Calculated defect formation energy, maximum gap near the Fermi level and outward shift of the neighbours of point defects in crystals that contain tin

I calculated the defect formation energy, maximum gap near the Fermi level and outward shift of the neighbours of 13 point defects in crystals that contain tin with PBEsol in VASP and list the results in the table below.

```
crystal     crystal structure                                               defect  defect formation energy (eV)  max. gap near the Fermi level (eV)  mean outward shift of neighbours (Å)
SiGeSn2O8                Immm                  Si-on-Sn antisite, cell of 24 atoms                        −2.142                                1.18                                −0.158
Si3GeSn2N8                 Pm    Ge-on-Sn antisite (site 1 of 2), cell of 28 atoms                        −1.437                                2.05                                −0.151
SiSn3S8                     –     S vacancy (site 2 of 3), sheet, cell of 23 atoms                         1.488                                0.51                                 0.091
Hf2TiSnO8                Immm                  Ti-on-Hf antisite, cell of 24 atoms                         1.637                                1.72                                −0.069
InCuSn2P4                 I-4                         In vacancy, cell of 31 atoms                         3.035                                0.24                                −0.295
SnSiO4                   Cmmm            O vacancy (3-fold site), cell of 23 atoms                         3.861                                2.25                                 0.122
Ca3SnO                  Pm-3m                         Sn vacancy, cell of 34 atoms                         4.183                                0.42                                 0.053
Si5SnC6                  P3m1     C-on-Si antisite (site 4 of 5), cell of 48 atoms                         4.259                                0.46                                −0.192
GeSnO4                 Pmn2_1  O vacancy (next to 2 Ge and 1 Sn), cell of 23 atoms                         4.295                                0.81                                −0.123
Cd2SnO4                  Pbam                         Cd vacancy, cell of 27 atoms                         4.609                                0.87                                 0.138
BaSnO3       cubic perovskite                         Ba vacancy, cell of 34 atoms                         8.964                                0.79                                 0.129
GeSn3O8                  Cmmm           Sn vacancy (site 1 of 2), cell of 23 atoms                        11.715                                1.15                                 0.099
Si3SnO8                    C2           Si vacancy (site 1 of 2), cell of 23 atoms                        15.951                                2.10                                −0.222
```

In terms of defect formation energy, the Si vacancy in Si3SnO8 (15.951 eV) and the Si-on-Sn antisite in SiGeSn2O8 (−2.142 eV) mark the two ends of the set. In these data, knowing the defect formation energy of a crystal says little about its outward shift of the neighbours. Although the defect formation energy of the Sn vacancy in Ca3SnO (4.183 eV) is close to that of the C-on-Si antisite in Si5SnC6 (4.259 eV), their outward shifts of the neighbours differ markedly, at 0.053 Å and −0.192 Å.